Here we look at 6 crystals that contain lithium. For each one, the table gives the elastic constant C12 and density, calculated with PBEsol using VASP.

| crystal | structure | C12 (GPa) | density (g/cm³) |
|---|---|---|---|
| LiFePt2 | P4/mmm | 139 | 14.21 |
| LiAu3 | Cu3Au type | 115 | 15.71 |
| LiTaSe3 | R3c | 28 | 6.60 |
| NaLi2P | Heusler | 24 | 1.89 |
| Li3NbTe4 | P-43m | 2 | 3.75 |
| SrLi2Ga2 | I4/mmm | -6 | 3.75 |

As a rule, crystals with a higher elastic constant C12 also have a higher density, though the rule does not hold in every case. We can see an exception when we compare NaLi2P with SrLi2Ga2. NaLi2P has the higher elastic constant C12 (24 GPa against -6 GPa), and yet its density of 1.89 g/cm³ is lower than the 3.75 g/cm³ of SrLi2Ga2. Of all the crystals in the table, LiFePt2 has the highest elastic constant C12, at 139 GPa, and SrLi2Ga2 has the lowest elastic constant C12, at -6 GPa.